Computed band gap, formation energy and mean nearest-neighbour distance of crystals of space group C2/m

Here we have 11 crystals of space group C2/m. Their band gap, formation energy and mean nearest-neighbour distance were computed with PBE+D3, using CP2K.

```
crystal,band gap (eV),formation energy (eV/atom),mean nearest-neighbour distance (Å)
Al2O3,4.563,-3.04,1.794
Lu2AlGaO6,3.330,-2.93,1.990
Sn6C5,0.000,1.39,2.383
MgZnCl4,4.303,-1.56,2.490
Ge5Pb,0.000,0.14,2.538
MgCdCl4,3.779,-1.56,2.574
La5AsN4,0.000,-1.32,2.600
La5PN4,0.000,-1.34,2.604
Hg3Bi2S2Cl8,2.770,-0.81,2.619
Bi4TeS5,0.666,-0.35,2.817
NaTlSb2Se4,0.327,-0.55,2.893
```

A mean band gap of 3.617 eV holds for the 3 crystals that contain chlorine, while the rest average 1.111 eV. There is a clear tendency in the table for a higher formation energy to come with a smaller band gap. The tendency does not hold for Bi4TeS5 compared with La5PN4. Although the formation energy of Bi4TeS5 is higher, at -0.35 eV/atom against -1.34 eV/atom, its band gap of 0.666 eV is larger than the 0.000 eV of La5PN4. Likewise, when we compare NaTlSb2Se4 with La5AsN4, we see a higher formation energy for NaTlSb2Se4 (-0.55 eV/atom vs. -1.32 eV/atom) together with a larger band gap (0.327 eV vs. 0.000 eV).